### Films that contain strontium: electron affinity, band gap, mean nearest-neighbour distance and ionisation energy

For 7 films that contain strontium, this entry gives electron affinity, band gap, mean nearest-neighbour distance and ionisation energy as obtained from optB88-vdW calculations in SIESTA.

```
crystal,film,electron affinity (eV),band gap (eV),mean nearest-neighbour distance (Å),ionisation energy (eV)
SrCaPdO3(001),"13 Å, Ca at the surface",3.1,0.508,2.17,3.641
Sr2PdO3(001),"13 Å, Sr at the surface",2.5,0.252,2.20,2.717
BaSrPdO3(001),"13 Å, Ba at the surface",1.9,0.181,2.22,2.070
SrCa2S3(001),"9 Å, Ca at the surface",2.3,2.597,2.90,4.854
SrPb2S3(001),"9 Å, Pb at the surface",3.4,0.954,2.95,4.398
SrS(001),"9 Å, Sr at the surface",1.7,2.548,2.96,4.214
Ba2SrS3(001),"9 Å, Ba at the surface",1.1,2.062,2.96,3.211
```

Crystals with a higher ionisation energy tend to have a larger band gap as well. Against the trend, SrCaPdO3(001) combines a higher ionisation energy than Ba2SrS3(001) (3.641 eV versus 3.211 eV) with a smaller band gap (0.508 eV versus 2.062 eV).